Band gap and ionisation energy of films with (11-20) faces

Collected below are 15 films with (11-20) faces and their band gap and ionisation energy, each value the result of a PBEsol calculation in VASP.

```
crystal             crystal structure                    film  band gap (eV)  ionisation energy (eV)
LuYO3(11-20)                 P6_3/mmc                   5.5 Å          2.284                   4.169
MgZnSe2(11-20)                   P3m1                  10.2 Å          2.263                   5.965
ScAl3N4(11-20)                   P3m1                   4.8 Å          1.934                   4.821
Tl3AsSe3(11-20)                   R3m                   4.9 Å          1.659                   4.526
MgCd4Te2Se3(11-20)                R3m                   8.8 Å          1.521                   5.603
Ga2InAs3(11-20)                  P3m1                   4.1 Å          1.514                   5.211
CdSnTeSe(11-20)                   R3m                   4.3 Å          1.413                   5.072
ScGaIn2N4(11-20)                    –  7 Å, Ga at the surface          1.358                   5.741
MgHg2SeS2(11-20)                 P3m1                   8.4 Å          1.234                   5.758
PbS(11-20)                     P6_3mc                   6.2 Å          0.917                   4.964
MgPbSeS(11-20)                    R3m                   6.0 Å          0.885                   4.542
Al3In2Sb5(11-20)                  R3m                   8.9 Å          0.708                   4.792
CdSiN2(11-20)                     R3m                   4.7 Å          0.544                   5.213
BiSb(11-20)                       R3m                   6.7 Å          0.181                   4.533
Ga2InSb3(11-20)                  P3m1                   6.6 Å          0.000                   4.619
```

Knowing the band gap of a crystal here says little about its ionisation energy. Looking at ionisation energy alone, MgZnSe2(11-20) leads with 5.965 eV, and LuYO3(11-20) trails with 4.169 eV.